**Density and mean nearest-neighbour distance for a set of crystals that contain lead**

The table lists the density and mean nearest-neighbour distance of 13 crystals that contain lead, calculated with r2SCAN in the unnamed code. The mean atomic mass column is obtained from composition alone, not from the calculations.

```
crystal             mean atomic mass (u)  density (g/cm³)  mean nearest-neighbour distance (Å)
SnPb2TeSe2 (Immm)                 136.44            7.448                               3.0744
CdPb3S4 (Pm-3m)                   107.78            7.115                               2.9300
La2Al3Pb (Pmm2)                    94.33            5.865                               2.8395
InPt5Pb (P4/mmm)                  185.35           17.027                               2.8094
Zn3Ag3Pb2 (Pmm2)                  116.77            9.639                               2.7871
Si2Ge3Pb (Cm)                      80.21            5.477                               2.4430
Si7Pb (R3m)                        50.47            3.781                               2.3837
GePb3C2 (P3m1)                    119.71            8.702                               2.3735
TiPbTeO2 (I4mm)                    82.93            7.734                               2.3197
ZrHfPb2O6 (P4/mmm)                 78.01            9.090                               2.2402
SrZr2PbO6 (Pmm2)                   57.33            6.565                               2.1515
CaTi2PbO6 (P4/mmm)                 43.90            6.174                               2.0941
CuPb2H6 (I4/mmm)                   53.78            8.160                               1.9950
```

The mean nearest-neighbour distance of SnPb2TeSe2, 3.0744 Å, is the maximum of the set. The minimum, 1.9950 Å, belongs to CuPb2H6. A higher mean atomic mass is mostly accompanied by a larger mean nearest-neighbour distance. Compared with La2Al3Pb, GePb3C2 has a higher mean atomic mass (119.71 u against 94.33 u), while its mean nearest-neighbour distance is smaller (2.3735 Å against 2.8395 Å). These calculations do not establish whether all of these crystals can be synthesised. Some are known only as computed structures.